The gap between filled and empty levels and maximum atomic spin moment given below for 6 hydrogen vacancies in crystals that contain hydrogen were obtained from PBE calculations performed with GPAW. The atomic positions and cell parameters used were those obtained from a previous PBEsol relaxation.

\begin{tabular}{lrrrr}
\hline
crystal & crystal structure & defect & gap between filled and empty levels (eV) & max. spin moment of an atom (μB) \\
\hline
Ca2AsH & P4/mmm & H vacancy, cell of 31 atoms & 0.000 & 0.03 \\
NaHO & P2\_1/m & H vacancy, cell of 23 atoms & 0.281 & 0.46 \\
NaH & rock salt & H vacancy, cell of 31 atoms & 0.353 & 0.02 \\
KMgH3 & cubic perovskite & H vacancy, cell of 39 atoms & 0.396 & 0.03 \\
NaAl3H6Se2O14 & R-3m & H vacancy, cell of 25 atoms & 0.637 & 0.43 \\
PH4F & P6\_3mc & H vacancy (next to 1 P), cell of 35 atoms & 1.798 & 0.36 \\
\hline
\end{tabular}

For the crystals considered here, knowing the maximum atomic spin moment gives little indication of the gap between filled and empty levels. The maximum atomic spin moment ranges from 0.02 μB for the H vacancy in NaH to 0.46 μB for the H vacancy in NaHO.